# Table: elastic constant C12 and longitudinal speed of sound of crystals that contain nickel

The 9 crystals that contain nickel in the following table were each treated with LDA in VASP 6.6.1, and the table shows the calculated elastic constant C12 and longitudinal speed of sound.

| crystal | structure | C12 (GPa) | longitudinal speed of sound (km/s) |
|---|---|---|---|
| FeCoNiPt | P4mm | 126 | 5.6 |
| NiAg | WC type | 157 | 5.0 |
| Fe2CoNi | P4/mmm | 32 | 6.3 |
| TiNiGe | half-Heusler | 118 | 6.5 |
| YNi2 | cubic Laves | 118 | 5.2 |
| TiNiWMo | F-43m | 216 | 5.5 |
| TiAlNi2 | Heusler | 166 | 6.6 |
| MnNi2 | CdI2 type | 218 | 6.8 |
| NiPt3 | Cu3Au type | 243 | 4.7 |

No clear trend links the elastic constant C12 to the longitudinal speed of sound in these results. The highest longitudinal speed of sound here is that of MnNi2, 6.8 km/s, and the lowest is found for NiPt3, 4.7 km/s. Although the elastic constant C12 of TiNiWMo (216 GPa) is almost equal to that of MnNi2 (218 GPa), their longitudinal speeds of sound differ clearly, at 5.5 km/s and 6.8 km/s.